The maximum atomic spin moments below were calculated for 8 crystals that contain chromium with rSCAN, using VASP. The geometries used here were relaxed with r2SCAN beforehand. Mean atomic mass is fixed by the formula and is not a result of the calculations.

```
crystal           max. spin moment of an atom (μB)  mean atomic mass (u)
ZnCr2O4 (spinel)                               2.9                 33.34
Cr4AlGa (P4/mmm)                               0.5                 50.78
CrPO4 (Cmcm)                                   2.9                 24.49
SrCrInO4 (I4mm)                                2.7                 45.49
Hf2Cr3CN4 (R-3m)                               2.9                 58.10
Cr2NiO4 (spinel)                               2.8                 32.38
CrO2 (P4_2/mnm)                                2.3                 28.00
ZrCr2MoN4 (P3m1)                               2.8                 43.40
```

Across these crystals, maximum atomic spin moment and mean atomic mass do not follow each other in any clear way.